For 10 crystals of space group Pm-3m, the linear thermal expansion coefficient at 300 K, band gap, entropy at 298 K and Debye temperature were calculated with PBEsol, using VASP, and the results are collected in the following table. It is known that PBEsol usually gives band gaps smaller than those measured.

| crystal | linear thermal expansion at 300 K (×10⁻⁶/K) | band gap (eV) | entropy at 298 K (J/(K·mol of atoms)) | elastic Debye temperature (K) |
|---|---|---|---|---|
| Zr3TaC4 | 5.87 | 0.00 | 17.66 | 674.86 |
| NbO | 4.96 | 0.00 | 19.79 | 671.88 |
| ZrHf3C4 | 5.37 | 0.00 | 18.64 | 577.63 |
| Ti3CdC | 6.51 | 0.00 | 24.64 | 569.82 |
| Li4BrCl3 | 45.87 | 5.94 | 31.38 | 375.27 |
| Ba3PbF8 | 20.88 | 5.36 | 33.19 | 263.92 |
| SrPb3F8 | 22.90 | 4.60 | 34.24 | 251.15 |
| BaSr3Cl8 | 22.82 | 5.18 | 38.74 | 225.32 |
| SrPb3Te4 | 21.85 | 0.80 | 53.38 | 179.56 |
| Cs3RbI4 | 40.24 | 3.81 | 62.56 | 97.34 |

The table may be divided into the 3 crystals that contain carbon and the others. The mean band gap is 0.00 eV in the first group and 3.67 eV in the second. A tendency can be seen in the table: where the band gap is larger, the linear thermal expansion coefficient at 300 K is usually larger too. An exception to this is found in Ba3PbF8 and Cs3RbI4. The band gap of Ba3PbF8 is larger (5.36 eV against 3.81 eV), yet its linear thermal expansion coefficient at 300 K is smaller, at 20.88 ×10⁻⁶/K compared with 40.24 ×10⁻⁶/K.